**Minimum direct gaps for a set of crystals that contain lead: calculated values**

For 7 crystals that contain lead, the minimum direct gaps were calculated with G0W0@LDA using ABINIT 10.8.3. The results are collected in the following table. Prior to these calculations, all structures were relaxed with rev-vdW-DF2. The column for mean atomic mass is computed from the formula of each crystal and is independent of the method used.

```
crystal  structure  minimum direct gap (eV)  mean atomic mass (u)
SnPbSeS       P3m1                    0.915                 109.2
PbTe     rock salt                    1.006                 167.4
PbIBr         P3m1                    3.438                 138.0
PbSe      P6_3/mmc                    1.413                 143.1
PbS      rock salt                    0.772                 119.6
SnPbO2        P4mm                    2.735                  89.5
SnPbBr4       P2/m                    3.249                 107.6
```

The minimum direct gap ranges from 0.772 eV for PbS to 3.438 eV for PbIBr. No clear relation between the minimum direct gap and the mean atomic mass can be seen in this table.